For 8 crystals of the NiAs type that contain germanium, we report the lattice parameter c and mean nearest-neighbour distance as obtained from calculations with r2SCAN, run in the unnamed plane-wave code.

| crystal | c (Å) | mean nearest-neighbour distance (Å) |
|---|---|---|
| GeSn | 6.93 | 2.8912 |
| PdGe | 5.72 | 2.5647 |
| TiGe | 6.37 | 2.6199 |
| SiGe | 5.77 | 2.6135 |
| NiGe | 4.88 | 2.4139 |
| GeTe | 7.28 | 3.0131 |
| PtGe | 5.38 | 2.5901 |
| GePb | 7.63 | 2.9951 |

Looking at the lattice parameter c and the mean nearest-neighbour distance side by side, the two tend to increase together: a larger lattice parameter c mostly comes with a larger mean nearest-neighbour distance. One departure from this trend is PdGe: its lattice parameter c of 5.72 Å is larger than that of PtGe (5.38 Å), yet its mean nearest-neighbour distance, 2.5647 Å, is smaller than the 2.5901 Å of PtGe.